### Maximum shift of a host atom and gap between filled and empty levels of point defects in crystals that contain magnesium

Calculated values of the maximum shift of a host atom and gap between filled and empty levels for 10 point defects in crystals that contain magnesium are summarized below. The calculations used PBEsol as implemented in VASP.

```
crystal     crystal structure                                                                       defect  max. shift of a host atom (Å)  gap between filled and empty levels (eV)
MgZnO2                   P3m1                                   Zn vacancy (site 1 of 3), cell of 35 atoms                           0.26                                       0.0
Mg3Sb2                  P-3m1  Mg interstitial, −1.5% biaxial strain in the (0001) plane, cell of 46 atoms                           0.17                                       0.0
KMgF3        cubic perovskite                                                  K vacancy, cell of 39 atoms                           0.07                                       0.0
MgSe3N                      –                                          Mg vacancy, sheet, cell of 29 atoms                           0.22                                       0.0
MgGa2O4                  Imma                                          Ga-on-Mg antisite, cell of 28 atoms                           0.06                                       0.0
Mg2ZnCdTe4               P3m1                                                 Zn vacancy, cell of 31 atoms                           0.44                                       0.0
MgZnTe2                  P3m1                                          Te-on-Zn antisite, cell of 36 atoms                           0.43                                       0.8
MgCdS2                  I-42d                                             S interstitial, cell of 33 atoms                           1.07                                       1.5
MgZn3SeS3                 R3m                   Mg-on-Zn antisite (next to 3 S and 1 Se), cell of 32 atoms                           0.09                                       1.7
MgZn2O3                 I-4m2                                   O vacancy (next to 4 Zn), cell of 29 atoms                           0.22                                       2.3
```

Sorting the crystals by gap between filled and empty levels does not bring any clear order into their maximum shifts of a host atom. The largest maximum shift of a host atom in the table belongs to the S interstitial in MgCdS2 (1.07 Å), and the smallest to the Ga-on-Mg antisite in MgGa2O4 (0.06 Å).